# Table of distance to the site's neighbours, maximum gap near the Fermi level and change in volume per atom for point defects in crystals that contain selenium

The following values of distance to the site's neighbours, maximum gap near the Fermi level and change in volume per atom were obtained from r2SCAN+D3(BJ) calculations in the unnamed plane-wave code for 15 point defects in crystals that contain selenium.

| crystal | crystal structure | defect | mean distance to neighbours (Å) | max. gap near the Fermi level (eV) | change in volume (%) |
|---|---|---|---|---|---|
| Ga2In2TeSe3 | R3m | Bi-doped, cell of 32 atoms | 2.6733 | 0.3 | 1.4 |
| Zr3Se4S2 | P-3m1 | As-doped, cell of 36 atoms | 2.6582 | 0.3 | -0.5 |
| Cu2ZnSnSe4 | I-4 | Cl-doped, cell of 40 atoms | 2.5927 | 0.4 | 0.5 |
| SnSe2 | CdI2 type | 16.7% Hf | 2.6984 | 0.5 | 0.2 |
| BiSb3Te5Se | R3m | N-doped, cell of 40 atoms | 2.1367 | 0.5 | -1.9 |
| AlCuSe2 | I-42d | Sn-doped, cell of 32 atoms | 2.5791 | 0.5 | 1.6 |
| Al3Ga5Se8 | P3m1 | 16.7% Cd | 2.6049 | 0.6 | 0.4 |
| In8TeSe6S | Cm | 6.25% Zn | 2.5151 | 0.6 | -2.0 |
| WMoSe2S2 | Pm | 25% Re | 2.4428 | 0.6 | -0.2 |
| InBi3Se6 | Cm | Hf-doped, cell of 30 atoms | 2.7044 | 0.7 | -0.3 |
| SnSeS | P3m1 | As-doped, cell of 27 atoms | 2.6939 | 0.7 | -1.8 |
| GaSe | P-6m2 | Cu-doped, cell of 32 atoms | 2.3396 | 0.8 | -1.8 |
| HfSe2 | CdI2 type | Cl-doped, cell of 27 atoms | 2.6933 | 0.9 | -0.8 |
| InSe | R3m | 7.14% Ir | 2.6093 | 1.0 | -5.6 |
| SiSe2 | Ibam | In-doped, cell of 48 atoms | 2.5778 | 2.1 | 0.8 |

The distance to the site's neighbours is largest for Hf-doped InBi3Se6, at 2.7044 Å, and smallest for N-doped BiSb3Te5Se, at 2.1367 Å. There is no clear tendency linking the distance to the site's neighbours to the change in volume per atom here.